Density and minimum direct gap for a set of crystals that contain cadmium

Listed below are 10 crystals that contain cadmium with their density and minimum direct gap. These are calculated values, obtained with PBE in CP2K. The mean atomic mass in the table is not a result of the calculations. It follows directly from the formula.

| crystal | structure | mean atomic mass (u) | density (g/cm³) | minimum direct gap (eV) |
|---|---|---|---|---|
| K4CdP2 | R-3m | 47.25 | 2.1 | 0.9 |
| MgCd2S3 | I-4m2 | 57.55 | 3.7 | 1.5 |
| MgCdTe2 | P-4m2 | 97.98 | 4.6 | 1.3 |
| Cd4SeS3 | P3m1 | 78.10 | 4.8 | 0.7 |
| Zn3Cd2HgS6 | P3m1 | 67.83 | 4.8 | 0.7 |
| Cd3Se2S | I-4m2 | 87.87 | 5.1 | 0.6 |
| Cd2TeSe | P-4m2 | 107.85 | 5.4 | 0.4 |
| Cd3Te2Se | P3m1 | 111.90 | 5.4 | 0.2 |
| MgCdCo4O8 | F-43m | 35.75 | 5.7 | 0.6 |
| MgCd2O3 | P-3m1 | 49.52 | 6.7 | 0.6 |

The density ranges from 2.1 g/cm³ for K4CdP2 to 6.7 g/cm³ for MgCd2O3. Crystals with a larger minimum direct gap tend, on the whole, to have a lower density. This does not hold for MgCd2O3 and Cd3Te2Se. The minimum direct gap of MgCd2O3 is larger, at 0.6 eV against 0.2 eV, but its density is higher, at 6.7 g/cm³ against 5.4 g/cm³.